# Maximum zone-centre phonon frequency without LO shift and shear modulus of crystals of space group I-4

I ran PBEsol calculations in VASP on 11 crystals of space group I-4 to get their maximum zone-centre phonon frequency without LO shift and shear modulus. The table gives the results.

| crystal | max. phonon at Γ, no LO shift (cm⁻¹) | shear modulus (GPa) |
|---|---|---|
| Zn5Te4Se | 206 | 24.99 |
| Al4InSb4P | 386 | 29.55 |
| Al5AsP4 | 430 | 44.44 |
| CaAl2S4 | 464 | 18.68 |
| LiGeBS4 | 670 | 22.59 |
| K2BaGeO4 | 698 | 6.91 |
| ZrSi4C5 | 798 | 98.52 |
| Zn2GaPN4 | 865 | 105.07 |
| GaNO4 | 901 | 25.78 |
| LiPbBO4 | 914 | 33.52 |
| ZnSO4 | 1064 | 11.08 |

Zn2GaPN4 has the highest shear modulus in the table, 105.07 GPa, and K2BaGeO4 the lowest, 6.91 GPa. In this set the maximum zone-centre phonon frequency without LO shift does not follow the shear modulus in any clear way. I get a mean shear modulus of 19.32 GPa for the 4 crystals that contain oxygen and 49.12 GPa for the remaining ones.